### Results for point defects in crystals that contain aluminium: change in volume per atom and distance to the site's neighbours

Below are the change in volume per atom and distance to the site's neighbours of 12 point defects in crystals that contain aluminium. All values come from MACE-MPA-0 calculations run in MACE.

```
crystal    crystal structure                      defect  change in volume (%)  mean distance to neighbours (Å)
ScAlO3                    Cm                      25% Ti                  −2.2                             1.84
AlGaO3                  P2_1                     16.7% N                   2.3                             1.87
Al3P2N                  P3m1   C-doped, cell of 24 atoms                   0.2                             1.97
Al3InO6                   R3  Cd-doped, cell of 40 atoms                   4.1                             2.25
AlAgO2                  R-3m   S-doped, cell of 52 atoms                   2.1                             2.26
AlIn3P2N2               Cmm2                    8.33% Hg                   0.1                             2.44
Mn2Al                 I4/mmm  Re-doped, cell of 27 atoms                   1.7                             2.50
AlInP2                  P3m1                    11.1% Pb                   0.7                             2.66
AlInAsP                 P3m1  Sn-doped, cell of 36 atoms                   1.6                             2.70
AlGaSbAs                P3m1  Cd-doped, cell of 36 atoms                   1.2                             2.74
Ti2AlN              P6_3/mmc                      25% Si                  −1.3                             2.84
Al4RuMo                 Cmmm  Cd-doped, cell of 36 atoms                   1.2                             2.91
```

The distance to the site's neighbours ranges from 1.84 Å for ScAlO3 with 25% Ti to 2.91 Å for Cd-doped Al4RuMo. The data give no clear connection between change in volume per atom and distance to the site's neighbours. The 4 crystals that contain oxygen have a mean distance to the site's neighbours of 2.06 Å, against 2.60 Å for the others.